Maximum shift of a host atom, density of states near the Fermi level and defect formation energy for a set of point defects in crystals that contain zirconium

For 10 point defects in crystals that contain zirconium we calculated the maximum shift of a host atom, density of states near the Fermi level and defect formation energy with r2SCAN, using VASP 6.6.1, and collected the results in the table below.

```
crystal,crystal structure,defect,max. shift of a host atom (Å),DOS within 0.4 eV of the Fermi level (states/eV per atom),defect formation energy (eV)
Zr3CN,R3c,"N vacancy, cell of 29 atoms",0.095,0.59,3.83
Zr6CN5,P-3m1,"Zr vacancy (site 2 of 3), cell of 35 atoms",0.138,0.25,3.23
ZrTiN2,P-6m2,"N interstitial, cell of 37 atoms",0.651,0.29,2.98
Zr2TaC,P6_3/mmc,"C vacancy, cell of 31 atoms",0.112,0.78,2.23
ZrZn2,cubic Laves,"Zr vacancy, cell of 23 atoms",0.227,0.74,1.57
ZrTiNbN3,I4mm,"Nb-on-Zr antisite, cell of 30 atoms",0.068,0.39,1.55
Zr2Ir,I4/mcm,"Zr-on-Ir antisite, cell of 24 atoms",0.089,1.04,1.22
Zr2Fe,I4/mcm,"Fe interstitial, cell of 25 atoms",0.264,0.89,1.07
ZrHfSe4,R-3m,"Se vacancy (next to 3 Hf, 3 Se and 1 Zr), cell of 23 atoms",0.723,0.37,-0.22
Zr2HfTiN4,P4/mmm,"Hf-on-Ti antisite, cell of 32 atoms",0.032,0.34,-0.34
```

Sorting by maximum shift of a host atom does not put the crystals in any recognisable order of density of states near the Fermi level. The largest maximum shift of a host atom here is that of the Se vacancy in ZrHfSe4, 0.723 Å, and the smallest is that of the Hf-on-Ti antisite in Zr2HfTiN4, 0.032 Å. The defects are neutral. Their energies are given for atoms exchanged with the pure elements.